**Computed lattice parameter c, formation energy and maximum atomic spin moment of crystals of space group P6_3/mcm that contain lead**

This table collects calculated lattice parameter c, formation energy and maximum atomic spin moment for 8 crystals of space group P6_3/mcm that contain lead. The method throughout is PBE, and the program is VASP 6.6.1. The mean atomic mass listed here follows from the formula alone and is not an output of the calculations.

```
crystal     mean atomic mass (u)  c (Å)  formation energy (eV/atom)  max. spin moment of an atom (μB)
Zr2V3Pb4                   129.3   6.02                       0.227                               2.1
Zr3V2HgPb3                 133.1   5.85                       0.066                               0.8
Zr5NiPb3                   126.3   5.93                      -0.325                               0.0
La5MnPb3                   152.3   7.02                      -0.369                               3.4
La5FePb3                   152.4   6.89                      -0.410                               0.4
Lu5NiPb3                   172.8   6.53                      -0.476                               0.0
La5CoPb3                   152.8   7.15                      -0.498                               0.0
La5NiPb3                   152.8   7.17                      -0.547                               0.0
```

The formation energy and the lattice parameter c tend to run in opposite directions here. Where the formation energy is higher, the lattice parameter c is mostly smaller. One exception is La5MnPb3. Its formation energy is higher than that of Lu5NiPb3 (-0.369 eV/atom against -0.476 eV/atom), yet its lattice parameter c is larger (7.02 Å against 6.53 Å).